Calculated values of the work function and density of states near the Fermi level are given below for 10 films with (110) faces that contain oxygen. They were obtained with PBE, using VASP. The structures used here had previously been relaxed with PBEsol.

| crystal | crystal structure | film | work function (eV) | DOS within 0.2 eV of the Fermi level (states/eV per atom) |
|---|---|---|---|---|
| NiCuO4(110) | Imma | 7.9 Å | 6.67 | 0.53 |
| TiRuO4(110) | I4_1md | 9.3 Å | 6.31 | 0.60 |
| IrO2(110) | rutile | 12.6 Å | 5.96 | 0.61 |
| Mg5Ni2O7(110) | – | 10 Å, Ni at the surface | 5.58 | 0.25 |
| NbVO4(110) | I4_1md | 9.4 Å | 5.31 | 0.40 |
| WO2(110) | P4_2/mnm | 14.0 Å | 5.14 | 0.33 |
| RuO2(110) | Pa-3 | 6.8 Å | 4.85 | 0.61 |
| W3SeO5(110) | – | 10 Å, Se at the surface | 4.49 | 0.41 |
| NbO(110) | Pm-3m | 16.8 Å | 3.28 | 0.51 |
| Zr2CO(110) | P4/mmm | 4.6 Å | 2.55 | 0.49 |

For these crystals, knowledge of the work function gives no clear indication of the density of states near the Fermi level.